For each of 9 crystals that contain germanium, the mean nearest-neighbour distance, bulk modulus and density of states near the Fermi level were calculated using PBEsol as implemented in the unnamed plane-wave code, and the results are collected in the following table.

```
crystal,structure,mean nearest-neighbour distance (Å),bulk modulus (GPa),DOS within 0.2 eV of the Fermi level (states/eV per atom)
TiRuGe,P-62m,2.5162,203.09,0.6
Ti2Pd3WGe3,Amm2,2.5252,186.80,0.7
ThOs2Ge2,I4/mmm,2.6149,182.44,0.6
TaV2Ge6,C222,2.5818,154.84,0.5
ThMn2Ge2,I4/mmm,2.5473,145.41,0.5
LaPd2Ge3,P6/mmm,2.7327,110.87,0.4
LaSiGe,P6_3/mmc,2.7182,74.54,0.7
Ge3Pb,P-4m2,2.5570,51.12,0.1
GePb,wurtzite,2.7314,42.10,0.2
```

In most cases, a crystal whose bulk modulus is higher has a mean nearest-neighbour distance that is smaller. ThOs2Ge2 and ThMn2Ge2 provide a counterexample. The bulk modulus of ThOs2Ge2 is higher (182.44 GPa against 145.41 GPa), but the mean nearest-neighbour distance of ThOs2Ge2 is larger (2.6149 Å against 2.5473 Å). The mean nearest-neighbour distance ranges from 2.5162 Å for TiRuGe to 2.7327 Å for LaPd2Ge3.